Listed below are 12 crystals that contain titanium together with their Drude plasma energy and elastic constant C44. These quantities were computed with PBEsol, and the calculations were run in the unnamed code.

| crystal | Drude plasma energy (eV) | C44 (GPa) |
|---|---|---|
| TiTaAlW (P4mm) | 3.044 | 90.55 |
| TiMoN (I-4m2) | 3.072 | 105.92 |
| TiTaAlMo (P4mm) | 3.154 | 85.24 |
| Ti3CdC (Pm-3m) | 3.245 | 94.82 |
| ZrTiVC2 (R3m) | 3.614 | 32.46 |
| Ti2GaCu (P4/mmm) | 4.142 | 106.34 |
| TiAlCoCu (P4mm) | 4.178 | 102.07 |
| TiTa2Ru3 (P-3m1) | 5.091 | 25.68 |
| TiNb2 (CdI2 type) | 5.142 | 46.28 |
| Ti2VCN2 (I4mm) | 5.591 | 180.63 |
| Hf2TiCN2 (P3m1) | 6.174 | 201.46 |
| TiTaW2 (Heusler) | 8.274 | 72.58 |

Of all the entries, TiTaW2 shows the highest Drude plasma energy (8.274 eV), while TiTaAlW shows the lowest Drude plasma energy (3.044 eV). The Drude plasma energy does not follow the elastic constant C44 in any recognizable way across the crystals listed. Taken as a group, the 3 crystals that contain aluminium reach a mean Drude plasma energy of 3.459 eV. The mean for the rest of the table is 4.927 eV.